We calculate the density of states near the Fermi level, surface energy and work function of 19 films with (10-10) faces. We use r2SCAN and run the calculations in the unnamed plane-wave code. The table below shows the results.

```
crystal,crystal structure,film,DOS within 0.2 eV of the Fermi level (states/eV per atom),surface energy (J/m²),work function (eV)
HfGaNi(10-10),P-62m,5.9 Å,0.912,2.421,4.080
MgSc2N(10-10),P6_3/mmc,8.3 Å,0.901,1.462,3.110
CoS(10-10),NiAs type,8.6 Å,0.822,0.715,5.295
YTaC2(10-10),R-3m,4.7 Å,0.806,3.454,3.983
Lu4Zn2CuIr(10-10),R-3m,4.1 Å,0.765,1.417,3.194
BaCu(10-10),P6_3/mmc,11.6 Å,0.738,0.622,2.635
CaLi2(10-10),P6_3/mmc,5.3 Å,0.735,0.527,2.793
Ni2Cu7(10-10),P-31m,11.2 Å,0.643,2.121,4.472
InSn(10-10),NiAs type,8.0 Å,0.565,0.409,4.267
NbS(10-10),NiAs type,8.5 Å,0.558,0.987,4.196
CuSn(10-10),NiAs type,3.6 Å,0.484,0.707,4.411
Zr2AlC(10-10),P6_3/mmc,14.2 Å,0.468,2.298,3.718
MnInCu4(10-10),P6_3mc,8.4 Å,0.412,1.423,4.410
Zn2Al7(10-10),P-31m,12.7 Å,0.404,0.998,4.181
ZrO(10-10),P-62m,16.7 Å,0.345,2.473,3.691
ZrN(10-10),NiAs type,5.5 Å,0.334,2.094,3.644
HfN(10-10),NiAs type,8.1 Å,0.319,2.197,3.920
Ta2NbO6(10-10),P-3m1,12.6 Å,0.274,0.474,4.132
LiC6(10-10),P6/mmm,3.7 Å,0.164,3.780,6.431
```

The work function of LiC6(10-10) is 6.431 eV. This is the largest value here. The smallest value belongs to BaCu(10-10), at 2.635 eV. The work function neither rises nor falls in any clear way with the density of states near the Fermi level here. The mean work function is 4.711 eV for the 3 crystals that contain carbon and 3.902 eV for all others.